Computed volume per atom and lattice parameter c of crystals of space group Pmc2_1 that contain phosphorus

This table gives calculated values of the volume per atom and lattice parameter c for 9 crystals of space group Pmc2_1 that contain phosphorus. All values come from PET-MAD-S 1.6 calculations run in UPET 0.3.1.

| crystal | volume per atom (Å³) | c (Å) |
|---|---|---|
| Co2AsP | 12.2 | 5.118 |
| Fe2SiP | 11.0 | 5.236 |
| Ru2AsP | 14.5 | 5.596 |
| GaAlP2 | 20.4 | 6.353 |
| Mo2AsP | 15.5 | 5.833 |
| AlGaAsP | 21.6 | 6.480 |
| In2PN | 20.1 | 6.304 |
| Ga2PN | 15.4 | 5.770 |
| Al2PN | 14.8 | 5.647 |

The largest lattice parameter c in the table belongs to AlGaAsP and the smallest lattice parameter c to Co2AsP. As a tendency, a crystal with a larger lattice parameter c also has a larger volume per atom. One exception is Fe2SiP, whose lattice parameter c of 5.236 Å is larger than the 5.118 Å of Co2AsP, whilst its volume per atom, 11.0 Å³, is smaller than 12.2 Å³. Look at the series Al2PN 5.647 Å, Ga2PN 5.770 Å, In2PN 6.304 Å. One element goes down its group from left to right, and the lattice parameter c increases every time. The 3 crystals that contain gallium have a mean lattice parameter c of 6.201 Å, the others one of 5.622 Å.